# Minimum direct gaps for a set of crystals of space group Pnma

Here we collect calculated minimum direct gaps for 6 crystals of space group Pnma. The calculations used AM05 and were run in SIESTA. The crystal structures had been relaxed with PBE before these calculations. Unlike the other columns, the mean atomic mass follows from the chemical formula and needs no calculation.

```
crystal  minimum direct gap (eV)  mean atomic mass (u)
SiGe                        0.27                  50.4
BaZrS3                      0.93                  64.9
Sr2ZnS3                     2.43                  56.1
PbZrO3                      2.63                  69.3
TiO2                        3.12                  26.6
La2TiO5                     3.48                  50.7
```

The minimum direct gap is largest for La2TiO5 (3.48 eV) and smallest for SiGe (0.27 eV). The mean atomic mass and the minimum direct gap do not appear to be related in any clear way for these crystals.